### Comparing bulk modulus and Young's modulus across crystals of three elements

To get a feel for how such data can be read, we start from a table of 15 crystals of three elements. Their bulk modulus and Young's modulus were calculated with PET-MAD-S 1.6 in UPET. The values of mean atomic mass are not outcomes of the calculations but follow from the formula of each crystal.

| crystal | bulk modulus (GPa) | mean atomic mass (u) | Young's modulus (GPa) |
|---|---|---|---|
| GaIn4Bi5 (R3m) | 35.47 | 157 | 45.6 |
| LiIn2Ir (Heusler) | 107.88 | 107 | 112.7 |
| AlWMo2 (Imm2) | 202.58 | 101 | 272.9 |
| Ag3AsSe4 (Pmn2_1) | 38.45 | 89 | 31.1 |
| PdAsBr (P2_12_12_1) | 49.94 | 87 | 39.4 |
| NaSiPb (P6_3/mmc) | 38.63 | 86 | 29.3 |
| Zr4Ta3N7 (C2/m) | 229.87 | 72 | 284.9 |
| BaSr3S4 (Pm-3m) | 50.55 | 66 | 81.3 |
| Nb5MoN6 (P-31m) | 288.88 | 54 | 503.4 |
| Ta2VB6 (R-3m) | 238.19 | 53 | 504.5 |
| Zr2CN (Pmmn) | 217.03 | 52 | 381.9 |
| Ti3AlGe (Pm-3m) | 93.21 | 49 | 78.4 |
| Mg3TeS2 (P31m) | 48.71 | 44 | 47.1 |
| AlBP2 (P-4m2) | 102.18 | 25 | 185.8 |
| Al2GaF9 (P-3m1) | 129.02 | 25 | 184.0 |

Of all the crystals listed, Nb5MoN6 has the highest bulk modulus (288.88 GPa) and GaIn4Bi5 the lowest (35.47 GPa). As a rule of thumb for this table, a higher bulk modulus mostly comes with a higher Young's modulus, even if not every pair of crystals follows it. The comparison of NaSiPb with GaIn4Bi5 goes against the trend. Although NaSiPb has the higher bulk modulus of the two, 38.63 GPa rather than 35.47 GPa, its Young's modulus is lower: 29.3 GPa against 45.6 GPa.